## Crystals of two elements: density and volume per atom

Calculations with revPBE in VASP 6.6.1 were carried out for 10 crystals of two elements. The table lists the resulting density and volume per atom. The mean atomic mass column was taken from the formula, not from the calculations.

```
crystal	structure	density (g/cm³)	mean atomic mass (u)	volume per atom (Å³)
Mg3Sb2	P-3m1	3.9	63	27.18
Al2Cu	P4/mmm	3.9	39	16.67
ScGe	Cmcm	4.9	59	19.75
ZrO2	P2_1/c	5.6	41	12.21
AgCl	CsCl type	5.6	72	21.29
CuO	P4_2/mmc	5.7	40	11.55
AlHg	zinc blende	6.3	114	29.82
CeO2	fluorite	6.9	57	13.82
AlNi3	Cu3Au type	7.3	51	11.57
PbF2	fluorite	7.3	82	18.60
```

A higher mean atomic mass mostly went together with a larger volume per atom. Against the tendency, AlNi3 shows a higher mean atomic mass than Al2Cu (51 u vs. 39 u), while its volume per atom is smaller (11.57 Å³ vs. 16.67 Å³). The largest volume per atom in the table belonged to AlHg, at 29.82 Å³, and the smallest to CuO, at 11.55 Å³. Averaged over the 3 crystals that contain oxygen, the volume per atom was 12.53 Å³. For the rest it was 20.70 Å³.